The following table contains calculated values: the change in volume per atom, distance to the site's neighbours and maximum gap near the Fermi level of 12 arsenic-doped crystals, obtained with r2SCAN+D3(BJ) in the unnamed code.

```
crystal      crystal structure                                                                  defect  change in volume (%)  mean distance to neighbours (Å)  max. gap near the Fermi level (eV)
BiSb3Te6                    P1                                              As-doped, cell of 30 atoms                 -2.29                             3.02                               0.419
GaP                   wurtzite                                              As-doped, cell of 48 atoms                  0.88                             2.49                               0.850
ZnS                        R3m                                              As-doped, cell of 30 atoms                  0.88                             2.38                               2.327
AlCuSeS                     Cm  As-doped, −2.25% biaxial strain in the (11-20) plane, cell of 36 atoms                 -0.25                             2.40                               0.780
Al7GaP8                     Pm                                              As-doped, cell of 32 atoms                  0.66                             2.43                               2.072
C                     P6_3/mmc                                              As-doped, cell of 72 atoms                  2.57                             1.77                               3.201
Zn2PN3                  Cmc2_1                                              As-doped, cell of 36 atoms                  4.48                             2.12                               2.276
ZrS2                 CdI2 type                                              As-doped, cell of 27 atoms                 -1.03                             2.69                               0.569
Sb2Se3                    Pnma                                              As-doped, cell of 40 atoms                 -0.46                             2.69                               0.907
Ga2In2TeSe3                R3m                                              As-doped, cell of 32 atoms                 -1.20                             2.44                               0.401
WS2                        R3m                                              As-doped, cell of 36 atoms                 -0.37                             2.53                               1.005
YN                   rock salt                                              As-doped, cell of 54 atoms                  2.38                             2.63                               0.364
```

The largest distance to the site's neighbours is found for As-doped BiSb3Te6 and the smallest for As-doped C. A tendency can be seen in the table: a larger change in volume per atom mostly comes with a smaller distance to the site's neighbours. An exception is As-doped YN. Its change in volume per atom of 2.38 % exceeds the -0.25 % of As-doped AlCuSeS, but its distance to the site's neighbours, 2.63 Å, is larger than that of As-doped AlCuSeS, 2.40 Å.